We calculated the band gap and density of 9 crystals of space group Imma with PBEsol, running the calculations in Quantum ESPRESSO. The table gathers the results. Note the difference in origin: the mean atomic mass follows from the formula, not from the calculations. Calculations with PBEsol usually underestimate band gaps compared with measurements.

| crystal | band gap (eV) | mean atomic mass (u) | density (g/cm³) |
|---|---|---|---|
| ScAlN2 | 0.8 | 24.99 | 4.221 |
| Ca3SiO | 0.0 | 32.86 | 2.697 |
| CaMgS2 | 2.3 | 32.13 | 2.678 |
| YScO3 | 3.6 | 36.37 | 4.905 |
| HfNbN2 | 0.0 | 74.85 | 11.370 |
| ScAlGaInN4 | 1.9 | 39.06 | 6.271 |
| BaSnO3 | 0.8 | 60.81 | 7.172 |
| BaPbO3 | 0.3 | 78.51 | 8.308 |
| TiNbN2 | 0.0 | 42.20 | 7.064 |

Sort the rows by mean atomic mass and the density mostly climbs along with it, so a higher mean atomic mass usually means a higher density. Ca3SiO and ScAlN2 run against this tendency. Ca3SiO has the higher mean atomic mass of the two (32.86 u and 24.99 u), while its density is lower (2.697 g/cm³ and 4.221 g/cm³). The atoms of Ca3SiO take up more room than those of ScAlN2, at 20.24 Å³ against 9.83 Å³. That is why Ca3SiO is less dense, even though its atoms are heavier. Start by finding the ends of the range. HfNbN2 has the highest density in the table, 11.370 g/cm³, and CaMgS2 has the lowest density, 2.678 g/cm³.